## Maximum gap near the Fermi level and maximum atomic spin moment across a set of point defects in crystals that contain fluorine

Here we look at 6 point defects in crystals that contain fluorine. For each one, the table gives the maximum gap near the Fermi level and maximum atomic spin moment, calculated with revPBE using SIESTA 5.4.2. These calculations did not relax the structures themselves. The structures had already been relaxed with PBEsol.

| crystal | crystal structure | defect | max. gap near the Fermi level (eV) | max. spin moment of an atom (μB) |
|---|---|---|---|---|
| Li6MgF8 | Fm-3m | F vacancy (5-fold site), cell of 29 atoms | 5.39 | 0.28 |
| KMgF3 | cubic perovskite | Sb-doped, cell of 35 atoms | 3.15 | 0.60 |
| CsBrF4 | Immm | Se-doped, cell of 24 atoms | 1.51 | 0.63 |
| MgF2 | Pa-3 | O-doped, cell of 24 atoms | 4.68 | 0.84 |
| CsNiF3 | P6_3/mmc | Cs vacancy, cell of 29 atoms | 1.61 | 1.74 |
| MnNiF4 | Cmmm | Mn-on-Ni antisite, cell of 24 atoms | 1.03 | 4.56 |

- Comparing any two crystals in the table, the one with the larger maximum gap near the Fermi level will usually have the smaller maximum atomic spin moment. This is a general pattern rather than a rule without exceptions.
- We can see an exception when we compare O-doped MgF2 with Sb-doped KMgF3. O-doped MgF2 has the larger maximum gap near the Fermi level (4.68 eV against 3.15 eV), and yet its maximum atomic spin moment of 0.84 μB is larger than the 0.60 μB of Sb-doped KMgF3.
- Of all the crystals in the table, the F vacancy in Li6MgF8 has the largest maximum gap near the Fermi level, at 5.39 eV, and the Mn-on-Ni antisite in MnNiF4 has the smallest maximum gap near the Fermi level, at 1.03 eV.